Crystals of two elements and their calculated volumes per atom

Listed here are 15 crystals of two elements together with their volumes per atom, which were computed with PBE using VASP. The mean atomic mass needs no calculation of the crystal and is obtained from the formula alone.

\begin{tabular}{lrr}
\hline
crystal & volume per atom (Å³) & mean atomic mass (u) \\
\hline
BeS (Pnma) & 16.1 & 20.5 \\
Ti3As4 (P-4m2) & 25.6 & 63.3 \\
Tl3I2 (P-3m1) & 45.0 & 173.4 \\
SrCl2 (Imm2) & 29.1 & 52.8 \\
BiTe (P6mm) & 32.5 & 168.3 \\
FeO (rock salt) & 10.0 & 35.9 \\
Cs3C (R-3m) & 52.4 & 102.7 \\
PtGe5 (P-3m1) & 22.3 & 93.0 \\
Be16H (P2/m) & 7.7 & 8.5 \\
MoH3 (Cu3Au type) & 6.2 & 24.7 \\
W3Ge (P6\_3/mmc) & 15.8 & 156.0 \\
Si5C (Pmmm) & 14.4 & 25.4 \\
Be3Cl2 (C2) & 19.9 & 19.6 \\
TaSi2 (P-6m2) & 16.4 & 79.0 \\
PdB3 (P-6m2) & 8.7 & 34.7 \\
\hline
\end{tabular}

There is a general tendency for the volume per atom to be larger in crystals whose mean atomic mass is higher. This is not without exceptions. FeO, whose mean atomic mass of 35.9 u is higher than that of Be3Cl2 (19.6 u), has a volume per atom of 10.0 Å³, which is smaller than the 19.9 Å³ of Be3Cl2. The comparison of W3Ge with SrCl2 yields an exception too, because the mean atomic mass of W3Ge is higher (156.0 u against 52.8 u) and yet its volume per atom is smaller, 15.8 Å³ as opposed to 29.1 Å³ for SrCl2. Of all the crystals in the table, Cs3C shows the largest volume per atom (52.4 Å³) and MoH3 the smallest (6.2 Å³).